The table below lists the volume per atom, shear modulus and Debye temperature of 11 crystals of four elements. All values were calculated with MACE-MPA-0 in MACE.

<table>
<tr><th>crystal</th><th>volume per atom (Å³)</th><th>shear modulus (GPa)</th><th>elastic Debye temperature (K)</th></tr>
<tr><td>TiNbVN3 (C2/m)</td><td>9.695</td><td>114</td><td>645</td></tr>
<tr><td>Li2TaAsO6 (R-3)</td><td>9.998</td><td>107</td><td>642</td></tr>
<tr><td>LaTi2AgO6 (P4/mmm)</td><td>12.064</td><td>82</td><td>537</td></tr>
<tr><td>Al4CoPtRh2 (Cmmm)</td><td>13.325</td><td>76</td><td>413</td></tr>
<tr><td>Al3Cu3AgPt5 (P2/m)</td><td>14.278</td><td>70</td><td>317</td></tr>
<tr><td>BaTa2PbO6 (P4/mmm)</td><td>13.970</td><td>67</td><td>367</td></tr>
<tr><td>Ti4In2CO (P-3m1)</td><td>14.925</td><td>64</td><td>433</td></tr>
<tr><td>Sc4Pd3PtSb4 (P-43m)</td><td>21.543</td><td>39</td><td>273</td></tr>
<tr><td>MgZn4S3O2 (Imm2)</td><td>16.871</td><td>33</td><td>369</td></tr>
<tr><td>Zr2HfWS8 (C2/m)</td><td>21.975</td><td>24</td><td>260</td></tr>
<tr><td>K2MnPI (Ima2)</td><td>33.209</td><td>6</td><td>150</td></tr>
</table>

The volume per atom and the shear modulus tend to move in opposite directions: where the volume per atom is larger, the shear modulus is mostly lower. The trend is not followed by Al3Cu3AgPt5 and BaTa2PbO6. The volume per atom of Al3Cu3AgPt5 is larger (14.278 Å³, against 13.970 Å³ for BaTa2PbO6), while the shear modulus of Al3Cu3AgPt5, at 70 GPa, is higher than the 67 GPa of BaTa2PbO6. The volume per atom runs from 9.695 Å³ for TiNbVN3 up to 33.209 Å³ for K2MnPI. Averaged over the 3 crystals that contain titanium, the volume per atom is 12.228 Å³. Over all the others, it is 18.146 Å³.